Mean nearest-neighbour distance and density of crystals of space group Cm

UPET calculations at the PET-OMat-S level gave the mean nearest-neighbour distance and density of the 12 crystals of space group Cm listed here. Unlike the other columns, the mean atomic mass follows directly from the formula.

| crystal | mean atomic mass (u) | mean nearest-neighbour distance (Å) | density (g/cm³) |
|---|---|---|---|
| Si7C5 | 21.4 | 1.7804 | 2.795 |
| Si3GeC | 33.8 | 2.0812 | 3.398 |
| Ge5C7 | 37.3 | 1.7696 | 4.846 |
| Ti7NiSi8 | 38.7 | 2.4636 | 4.363 |
| Si8Ge5C3 | 39.0 | 2.1369 | 3.804 |
| Si6Ge2SnC3 | 39.0 | 2.0625 | 3.872 |
| Al5InAs2P4 | 43.6 | 2.4167 | 3.210 |
| Ti4Ni2WMoSi8 | 50.8 | 2.3929 | 5.898 |
| AlGaIn3P5 | 59.6 | 2.4428 | 4.121 |
| BaNi2GeAs | 80.5 | 2.5555 | 6.492 |
| AlGa3Sb4 | 90.4 | 2.6897 | 4.988 |
| HfNbAs4 | 95.2 | 2.6759 | 8.166 |

The largest mean nearest-neighbour distance belongs to AlGa3Sb4, the smallest to Ge5C7. The mean atomic mass tends to be higher where the mean nearest-neighbour distance is larger. Ti7NiSi8 runs against this: its mean nearest-neighbour distance is larger than that of Ti4Ni2WMoSi8 (2.4636 Å against 2.3929 Å), but its mean atomic mass is lower (38.7 u against 50.8 u).